Density and lattice parameter a for a set of crystals with the rock-salt structure

Listed are 15 crystals with the rock-salt structure together with their density and lattice parameter a. The numbers come from calculations with rSCAN, run in GPAW. The mean atomic mass is not a calculated result. It follows directly from the chemical formula.

\begin{tabular}{lrrr}
\hline
crystal & mean atomic mass (u) & density (g/cm³) & a (Å) \\
\hline
LiCl & 21.20 & 2.109 & 5.111 \\
MgS & 28.18 & 2.666 & 5.199 \\
RbH & 43.24 & 2.686 & 5.980 \\
CsH & 66.96 & 3.453 & 6.363 \\
RbI & 106.18 & 3.480 & 7.401 \\
MgO & 20.15 & 3.606 & 4.203 \\
SiC & 20.05 & 4.076 & 4.028 \\
AlSe & 52.98 & 4.392 & 5.431 \\
GeS & 52.34 & 4.464 & 5.381 \\
LaP & 84.94 & 5.054 & 6.066 \\
GeSe & 75.80 & 5.695 & 5.613 \\
YN & 51.46 & 5.871 & 4.883 \\
GeC & 42.32 & 6.935 & 4.328 \\
SnC & 65.36 & 8.165 & 4.738 \\
LuBi & 191.97 & 10.688 & 6.202 \\
\hline
\end{tabular}

Of all entries, RbI has the largest lattice parameter a (7.401 Å) and SiC has the smallest lattice parameter a (4.028 Å). Looking down the table, you will see that a larger lattice parameter a mostly comes with a higher mean atomic mass, although not in every case. Compare SnC with RbH. The mean atomic mass is 65.36 u for SnC and 43.24 u for RbH, so SnC has the higher mean atomic mass. Even so, its lattice parameter a is smaller: 4.738 Å against 5.980 Å.